## Maximum gap near the Fermi level and outward shift of the neighbours in a set of point defects in crystals that contain gallium

This brief collects calculated values of maximum gap near the Fermi level and outward shift of the neighbours for 12 point defects in crystals that contain gallium. All calculations were done with r2SCAN+rVV10 in the unnamed plane-wave code.

| crystal | crystal structure | defect | max. gap near the Fermi level (eV) | mean outward shift of neighbours (Å) |
|---|---|---|---|---|
| Ga2Se3 | I4_1md | Se vacancy (3-fold site), cell of 39 atoms | 1.860 | 0.053 |
| GaCuHg2Se4 | I-42m | Se vacancy, cell of 31 atoms | 0.440 | -0.225 |
| GaIn3Se4 | P3m1 | Ga vacancy, cell of 31 atoms | 0.295 | -0.516 |
| Li3AlGa2Se3S3 | Cm | Li vacancy (site 2 of 2), cell of 35 atoms | 1.194 | 0.027 |
| ScAlGaInO6 | R3 | Al-on-In antisite, cell of 40 atoms | 4.051 | -0.166 |
| GaInCu2O4 | Pmma | In vacancy, cell of 31 atoms | 0.375 | 0.095 |
| LiGaMo2O8 | P-1 | O vacancy (site 6 of 8), cell of 23 atoms | 1.790 | -0.121 |
| GaInS3 | R3c | Ga-on-In antisite, cell of 40 atoms | 0.831 | -0.104 |
| Ga2In2TeSe3 | Cm | Se-on-Te antisite, +1% biaxial strain in the (100) plane, cell of 32 atoms | 0.554 | -0.072 |
| GaAlP2 | R3m | Al vacancy, cell of 27 atoms | 0.580 | 0.002 |
| Lu3GaO6 | R-3 | O vacancy (site 1 of 2), cell of 39 atoms | 3.161 | -0.067 |
| Sc3Ga2InN6 | Cm | Sc-on-Ga antisite (site 1 of 2), cell of 24 atoms | 1.562 | 0.035 |

The largest outward shift of the neighbours in the table belongs to the In vacancy in GaInCu2O4, at 0.095 Å, and the smallest to the Ga vacancy in GaIn3Se4, at -0.516 Å. There is no clear connection between the maximum gap near the Fermi level and the outward shift of the neighbours of these crystals.